We consider 8 point defects in crystals that contain aluminium. Their maximum shift of a host atom and defect formation energy were calculated with VASP at the PBEsol level and are listed below.

```json
[
  {"crystal": "ScAlGa2N4", "crystal structure": "P-42m", "defect": "Al-on-Ga antisite, cell of 32 atoms", "max. shift of a host atom (Å)": 0.05, "defect formation energy (eV)": -1.7},
  {"crystal": "AlGaIn4As2P4", "crystal structure": "C222", "defect": "Ga-on-In antisite (site 1 of 2), cell of 24 atoms", "max. shift of a host atom (Å)": 0.14, "defect formation energy (eV)": -0.3},
  {"crystal": "AlGaIn2Sb4", "crystal structure": "P-4m2", "defect": "Al-on-Ga antisite, cell of 32 atoms", "max. shift of a host atom (Å)": 0.01, "defect formation energy (eV)": 0.0},
  {"crystal": "Al2Ga3SbAs4", "crystal structure": "R3m", "defect": "Sb-on-As antisite (site 4 of 4), cell of 30 atoms", "max. shift of a host atom (Å)": 0.15, "defect formation energy (eV)": 0.8},
  {"crystal": "Al4CuRu", "crystal structure": "R-3m", "defect": "Al-on-Ru antisite, cell of 24 atoms", "max. shift of a host atom (Å)": 0.15, "defect formation energy (eV)": 1.4},
  {"crystal": "AlMoB", "crystal structure": "Cmcm", "defect": "Mo-on-Al antisite, cell of 30 atoms", "max. shift of a host atom (Å)": 0.06, "defect formation energy (eV)": 1.8},
  {"crystal": "Al2CdS4", "crystal structure": "spinel", "defect": "S vacancy, cell of 27 atoms", "max. shift of a host atom (Å)": 1.20, "defect formation energy (eV)": 2.9},
  {"crystal": "VAlHN2", "crystal structure": "P-6m2", "defect": "V vacancy, +2% biaxial strain in the (0001) plane, cell of 34 atoms", "max. shift of a host atom (Å)": 0.48, "defect formation energy (eV)": 6.2}
]
```

The largest maximum shift of a host atom is found for the S vacancy in Al2CdS4 and the smallest for the Al-on-Ga antisite in AlGaIn2Sb4. In general, a higher defect formation energy goes together with a larger maximum shift of a host atom. Compare the Mo-on-Al antisite in AlMoB with the Sb-on-As antisite in Al2Ga3SbAs4. The defect formation energy is higher for the Mo-on-Al antisite in AlMoB (1.8 eV, against 0.8 eV), while the maximum shift of a host atom of the Mo-on-Al antisite in AlMoB is smaller (0.06 Å, against 0.15 Å). The 4 crystals that contain gallium have a mean maximum shift of a host atom of 0.09 Å, while the others have one of 0.47 Å. Here the defects are neutral, and the energies are for atoms exchanged with the pure elements.